## Crystals of space group P-3m1 that contain gallium: calculated maximum zone-centre phonon frequency without LO shift and lattice parameter a

The table below lists the maximum zone-centre phonon frequency without LO shift and lattice parameter a of 10 crystals of space group P-3m1 that contain gallium, as calculated with PBE in CP2K.

```
crystal,"max. phonon at Γ, no LO shift (cm⁻¹)",a (Å)
SrAl2Ga2,243.9,4.244
ScGaAu2Se4,290.5,3.945
AlGaCu2Se4,365.8,3.835
ScGaAu2S4,412.5,3.735
LaYGa2O6,710.1,3.708
ScGa2InO6,647.1,3.360
GaInCu2O4,687.9,3.203
ScGaCu2O4,713.5,3.140
AlGaHg2O4,575.0,3.000
AlGaCu2O4,751.3,2.952
```

The largest lattice parameter a in the table belongs to SrAl2Ga2 (4.244 Å). The smallest belongs to AlGaCu2O4 (2.952 Å). As a rule, though not without exceptions, the crystals with the higher maximum zone-centre phonon frequency without LO shift are those with the smaller lattice parameter a. The tendency is not followed by LaYGa2O6 and AlGaHg2O4. Here LaYGa2O6 has the higher maximum zone-centre phonon frequency without LO shift, 710.1 cm⁻¹ compared with 575.0 cm⁻¹, while its lattice parameter a of 3.708 Å is larger than the value of 3.000 Å for AlGaHg2O4. Separating the 6 crystals that contain oxygen from the rest gives mean lattice parameters a of 3.227 Å and 3.940 Å, respectively.

Calculations of this kind do not establish whether all of these crystals can be made, and some of them exist only on paper.